Mean nearest-neighbour distance and density of crystals of space group P-4m2

Below you will find 7 crystals of space group P-4m2, together with their mean nearest-neighbour distance and density. These numbers were calculated using the unnamed plane-wave code and HSE06.

| crystal | mean nearest-neighbour distance (Å) | density (g/cm³) |
|---|---|---|
| Ga2BiSb | 2.692 | 6.4 |
| MgCdS2 | 2.478 | 3.5 |
| Si2GeC | 2.073 | 3.9 |
| ZrSiC2 | 2.000 | 4.5 |
| HfSiC2 | 1.996 | 7.3 |
| TaSiC2 | 1.967 | 7.9 |
| TiSiC2 | 1.938 | 3.6 |

There is no clear link between the mean nearest-neighbour distance and the density among these crystals. Compare ZrSiC2 with HfSiC2. Their mean nearest-neighbour distance is almost identical, at 2.000 Å and 1.996 Å, yet the density is 4.5 g/cm³ for ZrSiC2 and 7.3 g/cm³ for HfSiC2. The mean nearest-neighbour distance ranges from 1.938 Å for TiSiC2 up to 2.692 Å for Ga2BiSb. The series TiSiC2 1.938 Å, ZrSiC2 2.000 Å, HfSiC2 1.996 Å changes just one element, going down a group of the periodic table. The mean nearest-neighbour distance, however, goes up at some steps and down at others.